Computed minimum direct gaps across crystals of space group I4mm

So far, 13 crystals of space group I4mm have been calculated with HSE06@PBE in GPAW, and their minimum direct gaps are listed in the table. All structures come from an earlier relaxation with PBEsol. The mean atomic mass is not a calculated result but follows from the formula.

```
crystal      mean atomic mass (u)  minimum direct gap (eV)
WSnO5                       54.65                      4.3
ZrHfPb2O6                   78.01                      3.7
KNa2AgO2                    37.49                      3.8
SrLaAlO4                    45.36                      5.2
ZrMoO5                      38.17                      2.7
LaLuMgO4                    57.45                      4.9
SrLi2TaNbO7                 40.61                      4.0
WPbO5                       67.29                      2.6
LaAlPbO4                    62.44                      3.3
BaBiBrO2                    91.64                      3.7
LaLuMgS4                    66.63                      3.1
ZrSnPb2O6                   72.03                      3.7
HfMoO5                      50.63                      2.7
```

The largest minimum direct gap in the table belongs to SrLaAlO4, at 5.2 eV, and the smallest to WPbO5, at 2.6 eV. Here, mean atomic mass seems unrelated to minimum direct gap.